**Data set: effective electron mass and band gap of crystals that contain nitrogen**

The data set covers 8 crystals that contain nitrogen. Their effective electron mass and band gap are computed values, from optB88-vdW calculations run in VASP 6.6.1. The calculations use structures previously relaxed with a different method, PBE. Please note that the mean atomic mass is fixed by the formula alone and is not one of the calculated quantities.

```
crystal      structure  mean atomic mass (u)  electron mass (mₑ)  band gap (eV)
ScAl2GaN4           Pm                 28.08               0.278          2.903
Zr3Si3N8           P-6                 33.57               0.470          2.128
Sc2Al3BN6         P3m1                 22.14               0.688          2.267
Al3Ga2BN6         P3m1                 26.27               0.297          2.886
Y2Sc2AlInN6         C2                 41.13               0.430          1.152
Hf3Si3N8           P-6                 52.27               0.428          2.232
ScInN2            R-3m                 46.95               0.727          1.882
Sc2AlGaN4           Pm                 30.33               0.352          2.700
```

There is a broad tendency for a larger effective electron mass to go with a smaller band gap. Sc2Al3BN6 and Y2Sc2AlInN6 go against this tendency. The effective electron mass of Sc2Al3BN6 is larger (0.688 mₑ compared with 0.430 mₑ), but its band gap, at 2.267 eV, is larger than the 1.152 eV of Y2Sc2AlInN6. Of the crystals in the table, 3 contain gallium. Their mean effective electron mass is 0.309 mₑ, whereas the others average 0.549 mₑ.